Using SevenNet 0.13.0, we computed the volume per atom and elastic constant C33 of 15 crystals that contain carbon at the SevenNet-l3i5 level. The results are listed in the table.

```
crystal	structure	volume per atom (Å³)	C33 (GPa)
TiZnCS	R3m	17.53	65
Ti3Nb3Si2C4	P3m1	12.66	270
TaWC	P3m1	13.54	342
TaGaC2	P6_3mc	13.25	263
HfTa3C2N2	P3m1	11.68	499
TaVMoC3	P3m1	10.29	407
Hf3Al2W3C4	P3m1	14.02	221
Ca2SiCO6	R32	13.54	75
TaCrC2	R-3m	9.89	428
Hf2TiCN2	P3m1	11.36	369
HfCrCN	R3m	10.54	320
Si9C	I-4m2	18.28	169
Si7Ge4PbC4	P3m1	16.70	129
HfNb2C3	P-3m1	11.79	465
TiAl2W3C2	P3m1	13.52	284
```

Values of the elastic constant C33 span the interval between 65 GPa, found for TiZnCS, and 499 GPa, found for HfTa3C2N2. The volume per atom and the elastic constant C33 are inversely correlated: where the volume per atom is larger, the elastic constant C33 is usually lower. For TaWC and Ti3Nb3Si2C4 the trend is reversed: TaWC has the larger volume per atom of the two (13.54 Å³ against 12.66 Å³), while its elastic constant C33 is higher (342 GPa against 270 GPa). Averaged over the 4 crystals that contain silicon, the elastic constant C33 is 161 GPa, against 333 GPa for the others.